**Results for single layers: effective electron mass, electron affinity and ionisation energy**

We calculated the effective electron mass, electron affinity and ionisation energy of 8 single layers with r2SCAN+D3(BJ), running VASP, and the values are set out in the table below. Before these calculations, the structures had been relaxed with a different method, PBE+D3(BJ).

```
crystal,electron mass (mₑ),electron affinity (eV),ionisation energy (eV)
SnS2,0.38,5.18,7.07
InSe,0.20,4.25,6.30
Bi2Se3,0.13,4.95,6.21
InTe,0.35,3.73,5.72
Bi2Sb4Te3Se6,0.12,4.56,5.70
Sb2Te3,0.11,4.05,5.01
PbO,0.33,2.13,4.94
As2Te3,0.12,4.07,4.87
```

Crystals with a larger electron affinity tended to have a higher ionisation energy as well. This did not hold for As2Te3 and InTe. The electron affinity of As2Te3 was larger (4.07 eV against 3.73 eV), while its ionisation energy was lower (4.87 eV against 5.72 eV). The electron affinity ranged from 2.13 eV for PbO to 5.18 eV for SnS2.